Using the unnamed code at the r2SCAN level, the distance to the site's neighbours, gap between filled and empty levels and change in volume per atom were obtained for 12 point defects in crystals that contain oxygen. They are listed below.

```
crystal    crystal structure                      defect  mean distance to neighbours (Å)  gap between filled and empty levels (eV)  change in volume (%)
InCu7O4                 C2/m   N-doped, cell of 36 atoms                           1.8158                                       0.0                -1.530
AlAgO2                Pna2_1  Pb-doped, cell of 32 atoms                           2.1490                                       0.0                 4.406
MgZnO2                  P3m1  Sn-doped, cell of 48 atoms                           2.2807                                       1.5                 1.959
K3NaSe2O8              P-3m1  Nb-doped, cell of 42 atoms                           1.8454                                       0.0                 2.317
LaAlO3                  R-3c                     12.5% P                           2.0379                                       2.3                 3.247
TiO2                    C2/m                     3.12% N                           1.8829                                       1.2                 0.423
Sc2O3                   C2/m   F-doped, cell of 30 atoms                           2.2428                                       0.0                 0.422
La2MgGeO6                R-3  Bi-doped, cell of 70 atoms                           2.1498                                       0.6                 2.994
BiVO4               I4_1/amd   S-doped, cell of 36 atoms                           2.1137                                       2.6                 4.491
LiO                 P6_3/mmc  Ca-doped, cell of 72 atoms                           2.2464                                       0.0                 3.442
SrTiO3                I4/mcm  Te-doped, cell of 40 atoms                           2.1011                                       0.3                 3.005
PbTiO3                P2_1/m  Sn-doped, cell of 30 atoms                           2.3827                                       2.7                -1.199
```

At 4.491 %, the change in volume per atom of S-doped BiVO4 is the largest in the table. That of N-doped InCu7O4, -1.530 %, is the smallest. No consistent trend connects the gap between filled and empty levels with the change in volume per atom in the table.